# Survey of lattice parameter a and density of states near the Fermi level across crystals of space group Imm2 that contain nitrogen

This table reports calculated lattice parameter a and density of states near the Fermi level for 10 crystals of space group Imm2 that contain nitrogen. All values come from r2SCAN calculations performed in VASP 6.6.1.

\begin{tabular}{lrr}
\hline
crystal & a (Å) & DOS within 0.2 eV of the Fermi level (states/eV per atom) \\
\hline
TaNbN2 & 2.947 & 0.0 \\
TiNbVN3 & 2.995 & 0.5 \\
TiTaNbN3 & 3.059 & 0.4 \\
Hf2Ti2MoN5 & 3.074 & 0.5 \\
Hf2Ti3C2N3 & 3.120 & 0.3 \\
ZrHf3N4 & 3.147 & 0.2 \\
Al3Ga2AsN4 & 3.289 & 0.1 \\
Ti3MoCN & 4.159 & 0.4 \\
TiMo3N2 & 4.239 & 0.3 \\
TiW3N2 & 4.258 & 0.3 \\
\hline
\end{tabular}

The 7 crystals that contain titanium have a mean density of states near the Fermi level of 0.4 states/eV per atom, compared with 0.1 states/eV per atom for the remaining ones. The data do not indicate a systematic dependence of the lattice parameter a on the density of states near the Fermi level.